For 7 crystals that contain boron, the density, band gap and mean nearest-neighbour distance were calculated with r2SCAN+D3(BJ) in VASP and are given in the table. Mean atomic mass comes from the formula alone, not from the calculations.

```
crystal          mean atomic mass (u)  density (g/cm³)  band gap (eV)  mean nearest-neighbour distance (Å)
AlB7As8 (Fmm2)                  43.88              3.8           0.67                               1.9751
AlB2As3 (P-3m1)                 45.56              4.6           0.00                               2.0867
AlB5N6 (P-6m2)                  13.76              2.3           2.98                               1.5209
AlBN2 (P-6m2)                   16.45              2.2           2.96                               1.6493
ScB7N8 (P-6m2)                  14.54              2.5           0.00                               1.5490
LiGeBO4 (I-4)                   22.05              3.7           5.33                               1.5869
InBAsP (R3m)                    57.88              5.3           0.00                               2.1359
```

Where the mean nearest-neighbour distance is larger, the mean atomic mass is mostly higher too. AlBN2 goes against this: its mean nearest-neighbour distance is larger than that of LiGeBO4 (1.6493 Å against 1.5869 Å), yet its mean atomic mass is lower (16.45 u against 22.05 u). Mean nearest-neighbour distance ranges from 1.5209 Å for AlB5N6 to 2.1359 Å for InBAsP.